Crystals of two elements compared by elastic constant C12 and elastic constant C13

The table lists the elastic constant C12 and elastic constant C13 of 12 crystals of two elements, all calculated with HSE06 in the unnamed code.

```
crystal           C12 (GPa)  C13 (GPa)
AlHg2 (I4/mmm)        38.29       40.0
MgS (wurtzite)        49.45       42.6
ZnS (wurtzite)        55.96       43.1
Al3Co (P6_3/mmc)     141.39       43.5
In2Ni (P4/mmm)        42.43       63.3
MgO (wurtzite)       103.89       97.1
WSi2 (I4/mmm)        124.85       99.2
Cr2Al (I4/mmm)       109.67      125.7
Ta2Ni (I4/mcm)       212.81      136.2
HfO2 (rutile)        196.65      153.0
InNi3 (I4/mmm)       110.96      156.8
RuO2 (rutile)        282.35      214.1
```

On the whole, the crystals with the higher elastic constant C12 also have the higher elastic constant C13. The tendency fails for Al3Co against Cr2Al: the elastic constant C12 of Al3Co is higher (141.39 GPa versus 109.67 GPa), and still its elastic constant C13 is lower (43.5 GPa versus 125.7 GPa). The trend fails for ZnS and In2Ni too. Here ZnS carries the higher elastic constant C12 (55.96 GPa against 42.43 GPa), while the elastic constant C13 of ZnS, 43.1 GPa, is lower than the 63.3 GPa of In2Ni. RuO2 has the highest elastic constant C12 in the table, 282.35 GPa, and AlHg2 has the lowest elastic constant C12, 38.29 GPa.